Computed reflectance at 589 nm, elastic constant C13, elastic constant C12 and elastic constant C44 across crystals that contain oxygen

Using VASP with PBEsol, the reflectance at 589 nm, elastic constant C13, elastic constant C12 and elastic constant C44 were calculated for 18 crystals that contain oxygen, and the table below gives the values.

```json
[
  {"crystal": "SrCaTi2O6", "structure": "P4/mmm", "reflectance at 589 nm (%)": 23.3, "C13 (GPa)": 101.6, "C12 (GPa)": 104.92, "C44 (GPa)": 102.2},
  {"crystal": "Sr2ZrTiO6", "structure": "P4/mmm", "reflectance at 589 nm (%)": 18.9, "C13 (GPa)": 87.3, "C12 (GPa)": 127.03, "C44 (GPa)": 89.8},
  {"crystal": "Ba2HfNbO6", "structure": "P4/mmm", "reflectance at 589 nm (%)": 10.4, "C13 (GPa)": 94.9, "C12 (GPa)": 90.82, "C44 (GPa)": 86.3},
  {"crystal": "Sr2ZrSnO6", "structure": "P4/mmm", "reflectance at 589 nm (%)": 13.9, "C13 (GPa)": 79.7, "C12 (GPa)": 126.24, "C44 (GPa)": 78.4},
  {"crystal": "ZrTiPb2O6", "structure": "P4/mmm", "reflectance at 589 nm (%)": 26.4, "C13 (GPa)": 106.0, "C12 (GPa)": 136.71, "C44 (GPa)": 78.1},
  {"crystal": "Ca2ZrTiO6", "structure": "P4/mmm", "reflectance at 589 nm (%)": 18.6, "C13 (GPa)": 84.8, "C12 (GPa)": 146.76, "C44 (GPa)": 75.9},
  {"crystal": "HfSnPb2O6", "structure": "P4/mmm", "reflectance at 589 nm (%)": 22.1, "C13 (GPa)": 98.6, "C12 (GPa)": 94.09, "C44 (GPa)": 75.8},
  {"crystal": "ZrSnPb2O6", "structure": "P4/mmm", "reflectance at 589 nm (%)": 22.6, "C13 (GPa)": 95.4, "C12 (GPa)": 134.23, "C44 (GPa)": 71.0},
  {"crystal": "Zn2GeO4", "structure": "I-42d", "reflectance at 589 nm (%)": 14.3, "C13 (GPa)": 97.7, "C12 (GPa)": 102.22, "C44 (GPa)": 57.6},
  {"crystal": "Mg5HgO6", "structure": "P-6m2", "reflectance at 589 nm (%)": 11.7, "C13 (GPa)": 77.6, "C12 (GPa)": 145.13, "C44 (GPa)": 54.7},
  {"crystal": "Ca6SiSnO2", "structure": "P4/mmm", "reflectance at 589 nm (%)": 41.1, "C13 (GPa)": 29.9, "C12 (GPa)": 24.82, "C44 (GPa)": 53.0},
  {"crystal": "GeCO4", "structure": "I-4", "reflectance at 589 nm (%)": 8.7, "C13 (GPa)": 53.5, "C12 (GPa)": 2.07, "C44 (GPa)": 48.8},
  {"crystal": "PbO2", "structure": "rutile", "reflectance at 589 nm (%)": 20.9, "C13 (GPa)": 116.3, "C12 (GPa)": 125.91, "C44 (GPa)": 44.0},
  {"crystal": "Ba2SnO4", "structure": "I4/mmm", "reflectance at 589 nm (%)": 14.3, "C13 (GPa)": 72.5, "C12 (GPa)": 53.18, "C44 (GPa)": 42.8},
  {"crystal": "LiNbO3", "structure": "P4mm", "reflectance at 589 nm (%)": 16.9, "C13 (GPa)": 74.9, "C12 (GPa)": 46.12, "C44 (GPa)": 37.9},
  {"crystal": "SrBi2O6", "structure": "P-31m", "reflectance at 589 nm (%)": 20.1, "C13 (GPa)": 48.0, "C12 (GPa)": 90.23, "C44 (GPa)": 35.5},
  {"crystal": "Rb2KNb3O9", "structure": "P3m1", "reflectance at 589 nm (%)": 19.8, "C13 (GPa)": 52.0, "C12 (GPa)": 79.48, "C44 (GPa)": 30.8},
  {"crystal": "ZnCuO2", "structure": "P3m1", "reflectance at 589 nm (%)": 9.3, "C13 (GPa)": 113.1, "C12 (GPa)": 131.57, "C44 (GPa)": 23.6}
]
```

Within this set, the reflectance at 589 nm and the elastic constant C44 do not follow each other in any clear way. A mean reflectance at 589 nm of 27.7 % is found for the 3 crystals that contain calcium, compared with 16.7 % for the others. Ca6SiSnO2 has the highest reflectance at 589 nm in the table, 41.1 %, and GeCO4 the lowest reflectance at 589 nm, 8.7 %.